## Films with (010) faces: surface energy and mean nearest-neighbour distance

Calculations with SevenNet-l3i5 in SevenNet 0.13.0 give the surface energy and mean nearest-neighbour distance of the 20 films with (010) faces listed here.

| crystal | crystal structure | film | surface energy (J/m²) | mean nearest-neighbour distance (Å) |
|---|---|---|---|---|
| ZrTa(010) | Cmmm | 7.2 Å | 1.1 | 2.88 |
| YGe(010) | Cmcm | 21.5 Å | 0.7 | 2.83 |
| Al3Ga2(010) | C2/m | 5.9 Å | 0.6 | 2.75 |
| ZnCdHgTe3(010) | Imm2 | 9.0 Å | 0.1 | 2.73 |
| W4Mo(010) | Fmmm | 8.9 Å | 3.1 | 2.68 |
| WMo2(010) | Fmmm | 6.7 Å | 2.6 | 2.67 |
| Ca4TeCI2(010) | C2/m | 6.2 Å | 0.1 | 2.63 |
| YVSi2(010) | Pmc2_1 | 10.7 Å | 1.3 | 2.55 |
| TiMoP2(010) | Imm2 | 5.0 Å | 2.1 | 2.41 |
| PtIrSi2(010) | P2_1/m | 5.3 Å | 1.6 | 2.37 |
| CoReP(010) | Pnma | 5.6 Å | 1.8 | 2.27 |
| Zr2HfCN2(010) | Imm2 | 4.6 Å | 1.3 | 2.19 |
| BaAu2PbO4(010) | C2/m | 9.5 Å | 0.3 | 2.11 |
| Au2O3(010) | Fdd2 | 13.0 Å | 0.8 | 2.00 |
| Na2GaCoO4(010) | C2/m | 4.4 Å | 0.8 | 1.98 |
| YTaO4(010) | P2/c | 5.5 Å | 0.5 | 1.96 |
| TiIrO4(010) | Cmmm | 9.7 Å | 0.8 | 1.94 |
| MgZn3O4(010) | Cm | 6.5 Å | 1.0 | 1.93 |
| TaVO5(010) | P2_1/m | 7.5 Å | 0.5 | 1.79 |
| SiO2(010) | Cc | 13.2 Å | 1.7 | 1.59 |

WMo2(010) and Ca4TeCI2(010) have nearly the same mean nearest-neighbour distance (2.67 Å and 2.63 Å) but clearly different values of the surface energy: 2.6 J/m² and 0.1 J/m². There is no obvious connection here between the mean nearest-neighbour distance and the surface energy. The 3 crystals that contain molybdenum have a mean surface energy of 2.6 J/m², compared with 0.9 J/m² for the others.